# Summary of shear modulus, elastic constant C13 and formation energy in crystals that contain lithium

The table lists the shear modulus, elastic constant C13 and formation energy of 19 crystals that contain lithium, calculated with SevenNet-l3i5 in SevenNet.

| crystal | structure | shear modulus (GPa) | C13 (GPa) | formation energy (eV/atom) |
|---|---|---|---|---|
| LiNb4O5F | P4/mmm | 48.3 | 70.2 | −2.177 |
| Li2NbBiO6 | R3 | 19.0 | 20.4 | −1.797 |
| Li4CuF5 | I4/mmm | 19.2 | 48.5 | −2.519 |
| LiTaO3 | R3c | 71.5 | 78.0 | −2.710 |
| LiDy4Cd2Fe | R-3m | 11.0 | 26.4 | −0.117 |
| LiCuCl2 | P4/mmm | 13.7 | 39.7 | −1.047 |
| LiNi2Si | P6_3/mmc | 53.3 | 78.5 | −0.413 |
| LiSiBSe4 | I-4 | 17.4 | 25.1 | −0.517 |
| Li2TaNbSe6 | R3 | 11.3 | 30.9 | −0.774 |
| Li2VSe2 | P-4m2 | 12.8 | 22.5 | −0.840 |
| Li2NbVS6 | R-3 | 30.4 | 48.6 | −0.805 |
| K2LiOs2O6 | R-3 | 24.1 | 36.3 | −1.262 |
| Li4Cd2SnPb | R-3m | 7.2 | 21.0 | −0.306 |
| Li2ZnCdF6 | R3 | 25.5 | 32.2 | −2.556 |
| Li6SeC | R-3m | 16.5 | 10.7 | −0.267 |
| LiIn3P2Te2 | P-4m2 | 18.2 | 20.1 | −0.436 |
| LiGa2CuSe4 | I-4 | 19.1 | 36.4 | −0.697 |
| LiSmO2 | P6_3/mmc | 23.5 | 43.3 | −2.743 |
| LiZnCu2 | P4/mmm | 30.3 | 75.7 | −0.116 |

Looking across the table, elastic constant C13 and shear modulus mostly move together, a higher elastic constant C13 usually meaning a higher shear modulus. LiDy4Cd2Fe runs against this trend: its elastic constant C13 is higher than that of LiIn3P2Te2 (26.4 GPa against 20.1 GPa), yet its shear modulus, at 11.0 GPa, is lower than the 18.2 GPa of LiIn3P2Te2. Mean shear modulus: 37.3 GPa for the 5 crystals that contain oxygen, 20.4 GPa for the others. Of all entries, LiTaO3 has the highest shear modulus, at 71.5 GPa, and Li4Cd2SnPb the lowest, at 7.2 GPa.